Calculated maximum atomic spin moment and distance to the site's neighbours for point defects in crystals that contain oxygen

This table holds the maximum atomic spin moment and distance to the site's neighbours of 9 point defects in crystals that contain oxygen. The numbers come from PBEsol calculations run in the unnamed code.

| crystal | crystal structure | defect | max. spin moment of an atom (μB) | mean distance to neighbours (Å) |
|---|---|---|---|---|
| In2O3 | R-3c | 3.57% Li | 0.163 | 2.2546 |
| MoBi6O12 | R-3 | Ge-doped, cell of 57 atoms | 0.226 | 2.4303 |
| TiO2 | Imma | 5% N, +3% biaxial strain in the (100) plane | 0.505 | 1.9998 |
| ScInCdO4 | R3m | N-doped, cell of 28 atoms | 0.544 | 2.0480 |
| LiNbO3 | R3c | N-doped, cell of 40 atoms | 0.563 | 2.1217 |
| SiO2 | rutile | 25% Na | 0.571 | 2.2050 |
| Ga2O3 | C2/m | 8.33% Ni | 0.731 | 1.9679 |
| Ni2SiO4 | spinel | P-doped, cell of 56 atoms | 1.563 | 1.5636 |
| HfO2 | P4_2/nmc | 6.25% Fe | 2.986 | 1.8035 |

- Crystals with a larger maximum atomic spin moment tend to have a smaller distance to the site's neighbours.
- Compare SiO2 with 25% Na (maximum atomic spin moment 0.571 μB, distance to the site's neighbours 2.2050 Å) with TiO2 with 5% N (maximum atomic spin moment 0.505 μB, distance to the site's neighbours 1.9998 Å). SiO2 with 25% Na has the larger maximum atomic spin moment, yet the larger distance to the site's neighbours.
- The distance to the site's neighbours is largest for Ge-doped MoBi6O12 (2.4303 Å) and smallest for P-doped Ni2SiO4 (1.5636 Å).